Formation energy, volume per atom and minimum direct gap for a set of crystals of space group Amm2

Each row is one of 12 crystals of space group Amm2. The columns give the formation energy, volume per atom and minimum direct gap. These are calculated values, obtained with PBEsol in VASP.

| crystal | formation energy (eV/atom) | volume per atom (Å³) | minimum direct gap (eV) |
|---|---|---|---|
| Ta3VS10 | -0.544 | 27.1 | 0.34 |
| AlGa3SbAs3 | -0.266 | 24.2 | 0.23 |
| Al4SbAs2P | -0.341 | 23.8 | 0.61 |
| Ga4As3P | -0.329 | 22.0 | 0.70 |
| Na2LiS3 | -0.858 | 20.1 | 1.57 |
| Sr2ZrHfO6 | -3.418 | 14.0 | 3.81 |
| W3MoO12 | -2.155 | 13.9 | 0.34 |
| TaTlF8 | -2.587 | 13.7 | 2.03 |
| K3TaNb2O9 | -2.683 | 12.8 | 2.25 |
| NaLaTi2O6 | -3.165 | 11.6 | 2.13 |
| Li4TeSeO8 | -1.466 | 11.4 | 2.52 |
| Zr2HfSiO8 | -3.186 | 10.6 | 3.53 |

In most cases, the minimum direct gap is smaller where the volume per atom is larger. This is a tendency, not a rule. One exception is Sr2ZrHfO6. It has a larger volume per atom than NaLaTi2O6 (14.0 Å³ against 11.6 Å³), but its minimum direct gap is larger (3.81 eV against 2.13 eV). Ga4As3P and W3MoO12 also break the trend. Volume per atom: 22.0 Å³ for Ga4As3P, 13.9 Å³ for W3MoO12. Minimum direct gap: 0.70 eV for Ga4As3P, 0.34 eV for W3MoO12. So Ga4As3P has the larger volume per atom but the larger minimum direct gap. Sr2ZrHfO6 and W3MoO12 have nearly the same volume per atom (14.0 Å³ and 13.9 Å³). Their minimum direct gap differs clearly: 3.81 eV against 0.34 eV.